Comparison of Fermi velocity and net spin moment per atom across crystals that contain cobalt

The table lists the Fermi velocity and net spin moment per atom of 15 crystals that contain cobalt, calculated with optB86b-vdW in VASP 6.6.1. The structures used here are those obtained by relaxation with PBEsol.

```
crystal            mean Fermi velocity (×10⁵ m/s)  net moment per atom (μB)
CoCu (WC type)                                3.0                     0.759
CoNi2 (fluorite)                              1.3                     1.037
CoRh2 (fluorite)                              2.1                     0.992
Co2RhIr (Cm)                                  3.1                     0.546
FeCoB2 (Amm2)                                 2.0                     0.164
FeCo (Cmmm)                                   3.5                     2.137
CoRu2 (fluorite)                              3.1                     0.497
CoCu2 (fluorite)                              1.5                     0.508
FeCo3 (R-3m)                                  2.9                     1.770
MnCo (CsCl type)                              3.0                     2.000
CrAlCo2 (Heusler)                             1.2                     0.750
MnFeCoPt (P4mm)                               2.8                     2.105
CoAg (WC type)                                3.0                     0.837
CoAg2 (fluorite)                              1.8                     0.575
Ti2CoCu (P4/mmm)                              2.3                     0.000
```

The net spin moment per atom ranges from 0.000 μB for Ti2CoCu to 2.137 μB for FeCo. No clear relation between Fermi velocity and net spin moment per atom is apparent in this table. Averaged over the 4 crystals that contain iron, the net spin moment per atom is 1.544 μB. The remaining crystals average 0.773 μB.